## Calculated maximum zone-centre phonon frequency without LO shift, mean nearest-neighbour distance, effective hole mass and minimum optical phonon frequency of crystals of space group R-3m

For 6 crystals of space group R-3m, the maximum zone-centre phonon frequency without LO shift, mean nearest-neighbour distance, effective hole mass and minimum optical phonon frequency have been calculated with rVV10, using the unnamed plane-wave code. The results are collected in the table below.

```
crystal     max. phonon at Γ, no LO shift (cm⁻¹)  mean nearest-neighbour distance (Å)  hole mass (mₑ)  min. optical phonon at Γ (cm⁻¹)
MgSc2Se4                                     342                                2.568            1.36                            24.58
SnS2                                         330                                2.619            0.71                            24.88
La2SeCl2F2                                   313                                2.714            0.98                            54.69
PbAs2Te2S2                                   239                                2.861            0.22                            30.55
Sc2SnTe4                                     225                                2.987            0.48                            39.41
GeBiSbTe4                                    156                                3.071            0.08                           -25.05
```

The table shows a tendency for maximum zone-centre phonon frequency without LO shift and effective hole mass to increase together, though not without exceptions. This does not hold for SnS2 and La2SeCl2F2. The maximum zone-centre phonon frequency without LO shift is 330 cm⁻¹ for SnS2 and 313 cm⁻¹ for La2SeCl2F2, while the effective hole mass is 0.71 mₑ and 0.98 mₑ, so the effective hole mass of SnS2 is smaller. Among all entries, the effective hole mass is largest for MgSc2Se4, with 1.36 mₑ, and smallest for GeBiSbTe4, with 0.08 mₑ. As is customary, imaginary phonon frequencies are reported in the table as negative numbers. Their occurrence indicates that this form of the structure is not stable.